Runs with SCAN in GPAW 26.7.0 give the band gap, electron affinity and ionisation energy of 8 single layers shown below. The crystal structures come from an earlier relaxation with r2SCAN.

\begin{tabular}{lrrr}
\hline
crystal & band gap (eV) & electron affinity (eV) & ionisation energy (eV) \\
\hline
BiClO & 3.1 & 4.691 & 7.7 \\
BiBrO & 2.7 & 4.865 & 7.6 \\
ZrSeS & 1.2 & 5.668 & 6.9 \\
TiSeS & 0.9 & 5.806 & 6.7 \\
BiIO & 1.8 & 4.801 & 6.6 \\
Sn3Se4S2 & 1.2 & 5.238 & 6.5 \\
GeSnSe4 & 0.5 & 5.641 & 6.1 \\
W2MoS6 & 1.7 & 4.348 & 6.1 \\
\hline
\end{tabular}

Across the table, electron affinities and band gaps mostly move in opposite directions. Exceptions exist, among them BiBrO and W2MoS6. The electron affinity of BiBrO is larger (4.865 eV versus 4.348 eV), while its band gap is larger (2.7 eV versus 1.7 eV). The band gap is largest for BiClO, at 3.1 eV, and smallest for GeSnSe4, at 0.5 eV.